### Crystals with the cubic perovskite structure: lattice parameter a, effective electron mass and minimum direct gap

Calculations with VASP at the TPSS level have now been completed for 6 crystals with the cubic perovskite structure, and the table gives their lattice parameter a, effective electron mass and minimum direct gap. The column of mean atomic masses follows from each formula and needs no calculation.

```
crystal  mean atomic mass (u)   a (Å)  electron mass (mₑ)  minimum direct gap (eV)
MgZrO3                   32.7  4.0995               0.245                    1.183
TlGeI3                  131.5  5.8333               0.083                    0.457
HfPbO3                   86.7  4.1271               0.265                    2.466
CaZrO3                   35.9  4.1281               0.516                    3.811
SrZrO3                   45.4  4.1642               0.499                    3.777
BaZrO3                   55.3  4.2132               0.497                    3.531
```

Looking across the table, lattice parameter a and mean atomic mass tend to rise together, although the trend is not strict. Against this trend, SrZrO3 has a larger lattice parameter a than HfPbO3 (4.1642 Å and 4.1271 Å), but its mean atomic mass of 45.4 u is lower than the 86.7 u of HfPbO3. With one element moving down its group, the lattice parameter a rises throughout: MgZrO3 4.0995 Å, CaZrO3 4.1281 Å, SrZrO3 4.1642 Å, BaZrO3 4.2132 Å.